### Computed density of states near the Fermi level, elastic constant C11 and elastic constant C13 for crystals of space group R-3m

The values in the table below are the density of states near the Fermi level, elastic constant C11 and elastic constant C13 of 9 crystals of space group R-3m, calculated with PBE using GPAW 26.7.0.

| crystal | DOS within 0.2 eV of the Fermi level (states/eV per atom) | C11 (GPa) | C13 (GPa) |
|---|---|---|---|
| ZrHf | 1.530 | 161 | 58 |
| Hg2SeS | 0.466 | 87 | 48 |
| MgAl | 0.415 | 82 | 37 |
| AlNi | 0.406 | 221 | 86 |
| HfTiH4 | 0.384 | 177 | 108 |
| Cd | 0.307 | 63 | 30 |
| Hg | 0.287 | 17 | 14 |
| AgAu | 0.279 | 150 | 90 |
| Sb | 0.062 | 88 | 19 |

The elastic constant C13 and the elastic constant C11 broadly go together here, so that a higher elastic constant C13 usually comes with a higher elastic constant C11. Not every pair fits, though. MgAl has an elastic constant C13 of 37 GPa and Sb one of 19 GPa, so MgAl is the one with the higher elastic constant C13, and still its elastic constant C11 of 82 GPa is lower than the 88 GPa of Sb. HfTiH4 comes out with the highest elastic constant C13 in the table (108 GPa), and Hg with the lowest elastic constant C13 (14 GPa).